**The effective electron mass, band gap, volume per atom and density of crystals of three elements**

In this table you will find 12 crystals of three elements. I computed their effective electron mass, band gap, volume per atom and density with PBEsol, running VASP.

| crystal | structure | electron mass (mₑ) | band gap (eV) | volume per atom (Å³) | density (g/cm³) |
|---|---|---|---|---|---|
| Si3Sn3N8 | Imm2 | 0.26 | 1.48 | 10.7 | 6.114 |
| MgZnO2 | P-3m1 | 0.30 | 1.87 | 9.5 | 5.291 |
| CaLi4N2 | I4_1/amd | 0.30 | 1.37 | 12.6 | 1.800 |
| Ta3NbO10 | P4mm | 0.39 | 1.25 | 18.8 | 5.007 |
| CaSeO4 | F-43m | 0.41 | 2.62 | 16.8 | 3.011 |
| Ba3La2S6 | I4/mmm | 0.45 | 2.07 | 32.4 | 4.113 |
| BaCa2Sb2 | P-3m1 | 0.50 | 1.09 | 37.6 | 4.069 |
| Sc2Ge2O7 | C2/m | 0.59 | 4.32 | 12.4 | 4.210 |
| K2SnF6 | P-3 | 0.71 | 5.27 | 15.6 | 3.679 |
| LaH2F | P4/mmm | 0.92 | 1.94 | 24.3 | 2.730 |
| Hf2Ti3O10 | C2/m | 1.16 | 1.44 | 9.8 | 7.475 |
| FeSeS | P2_12_12 | 1.39 | 0.44 | 14.5 | 6.366 |

Of the crystals in the table, FeSeS has the largest effective electron mass (1.39 mₑ) and Si3Sn3N8 the smallest (0.26 mₑ). I can make out no clear relation between effective electron mass and volume per atom in this table.